**A survey of crystals of space group P-4m2: computed minimum direct gap and elastic constant C44**

For 10 crystals of space group P-4m2, the minimum direct gap and elastic constant C44 listed in the table are results of calculations carried out with the unnamed code at the PBEsol level. The mean atomic mass given in the table is not a calculated result but follows directly from the chemical formula.

| crystal | mean atomic mass (u) | minimum direct gap (eV) | C44 (GPa) |
|---|---|---|---|
| Ga3CuP2Se2 | 61.6 | 0.435 | 50.8 |
| SiGe3 | 61.5 | 0.561 | 64.8 |
| AlInAs2 | 72.9 | 0.641 | 42.1 |
| ZnCdSe2 | 83.9 | 0.727 | 28.8 |
| Zn2SeS | 60.4 | 1.553 | 43.2 |
| Y2O3 | 45.2 | 1.623 | 27.4 |
| Ba2CdSe2F2 | 83.3 | 1.894 | 31.3 |
| Sr2CdSe2F2 | 69.1 | 1.897 | 31.4 |
| Ca2CdSe2F2 | 55.5 | 1.976 | 28.1 |
| La2O3 | 65.2 | 2.207 | 24.4 |

In most of these crystals a higher elastic constant C44 is matched by a smaller minimum direct gap, although this holds as a tendency rather than a rule. One departure from the trend concerns Sr2CdSe2F2 and ZnCdSe2. Although the elastic constant C44 of Sr2CdSe2F2 is higher, at 31.4 GPa compared with 28.8 GPa, its minimum direct gap is larger, 1.897 eV against 0.727 eV. In the sequence Ca2CdSe2F2 28.1 GPa, Sr2CdSe2F2 31.4 GPa, Ba2CdSe2F2 31.3 GPa, which differs only in one element taken from successive rows of a group, the elastic constant C44 goes up at some steps and down at others. The highest elastic constant C44 in the set belongs to SiGe3 (64.8 GPa), and the lowest to La2O3 (24.4 GPa). Averaged over the 4 crystals that contain cadmium, the elastic constant C44 is 29.9 GPa, while the other crystals average 42.1 GPa.